### Results for crystals that contain mercury: mean nearest-neighbour distance and longitudinal speed of sound

For 20 crystals that contain mercury, the mean nearest-neighbour distance and longitudinal speed of sound were calculated with MACE-MPA-0, using MACE, and are collected in the table below.

| crystal | mean nearest-neighbour distance (Å) | longitudinal speed of sound (km/s) |
|---|---|---|
| Zn2Hg3Te5 (Imm2) | 2.7532 | 3.0 |
| ZnHg3Se4 (Cm) | 2.6036 | 2.9 |
| Ba2CdHgO4 (Pmn2_1) | 2.3737 | 3.5 |
| Zn3HgSeS3 (P3m1) | 2.4054 | 4.2 |
| Mg5HgO6 (P4/mmm) | 2.1006 | 6.3 |
| Li4HgP2 (R-3m) | 2.5120 | 4.1 |
| Li4MgHg3 (Im-3m) | 2.8774 | 2.6 |
| ZnHgSeS (Pmm2) | 2.4724 | 3.5 |
| Be3HgSeS3 (P3m1) | 2.1912 | 5.1 |
| Hg2TeSe (P3m1) | 2.7630 | 2.7 |
| HgSiSbN (P3m1) | 2.1011 | 3.4 |
| Mg2HgTe2Se (I-4m2) | 2.7426 | 3.4 |
| Mg3HgSeS3 (P3m1) | 2.5102 | 4.5 |
| MgZn2Hg2S5 (Imm2) | 2.4184 | 4.1 |
| Zn2CdHg2Te5 (Imm2) | 2.7541 | 3.0 |
| YHg (CsCl type) | 3.2295 | 3.2 |
| Cu2HgSnSe3S (Cm) | 2.4224 | 3.5 |
| Mg2CuHg3O6 (C2/m) | 2.0476 | 4.0 |
| ZnCdHgTe3 (Cm) | 2.7529 | 3.1 |
| CdHgSeS (Pmm2) | 2.6248 | 3.1 |

No crystal in the table has a longitudinal speed of sound above that of Mg5HgO6, which is 6.3 km/s, and none has one below that of Li4MgHg3, which is 2.6 km/s. Crystals with a higher longitudinal speed of sound tend to have a smaller mean nearest-neighbour distance, though not without exception. Compare Mg3HgSeS3 with HgSiSbN: the longitudinal speed of sound is higher for Mg3HgSeS3 (4.5 km/s) than for HgSiSbN (3.4 km/s), while the mean nearest-neighbour distance of Mg3HgSeS3 (2.5102 Å) is larger than that of HgSiSbN (2.1011 Å). This is an exception to the tendency. The tendency is broken once more by YHg and ZnHg3Se4. For YHg we find a longitudinal speed of sound of 3.2 km/s, and for ZnHg3Se4 one of 2.9 km/s, so YHg has the higher longitudinal speed of sound. Its mean nearest-neighbour distance, however, is 3.2295 Å and therefore larger than the 2.6036 Å found for ZnHg3Se4. Averaged over the 3 crystals that contain oxygen, the longitudinal speed of sound comes to 4.6 km/s, compared with 3.5 km/s for the rest.

The calculations say nothing about whether all of these crystals can be made. Some of them have so far only been described on paper.